Below are lattice parameter a and formation energy of 16 crystals of space group P4/mmm that contain sulfur, all computed with PBEsol using GPAW.

| crystal | a (Å) | formation energy (eV/atom) |
|---|---|---|
| Sn2SeS | 4.136 | -0.44 |
| TiCdSO2 | 3.767 | -1.73 |
| RbLaZr2S6 | 4.943 | -1.65 |
| Cd2SO | 3.620 | -0.63 |
| CaW2PbS6 | 4.680 | -0.53 |
| AlPbS2F | 4.787 | -1.41 |
| YTi2S4I | 4.657 | -1.39 |
| Sr2SO | 3.988 | -2.26 |
| HgPbTeS | 4.123 | -0.24 |
| LaLuGa2S6 | 4.670 | -0.92 |
| BaTiSO2 | 4.085 | -2.45 |
| SnPb3Te3S | 4.432 | -0.35 |
| KCu4S3 | 3.819 | -0.45 |
| HgSnS2 | 3.952 | -0.31 |
| Pb4Se3S | 4.272 | -0.53 |
| Ca2SO | 3.742 | -2.34 |

HgPbTeS shows the highest formation energy here (-0.24 eV/atom), while BaTiSO2 shows the lowest (-2.45 eV/atom). Across these crystals, the lattice parameter a says little about the formation energy. Mean formation energy: -1.88 eV/atom for the 5 crystals that contain oxygen, -0.75 eV/atom for the others.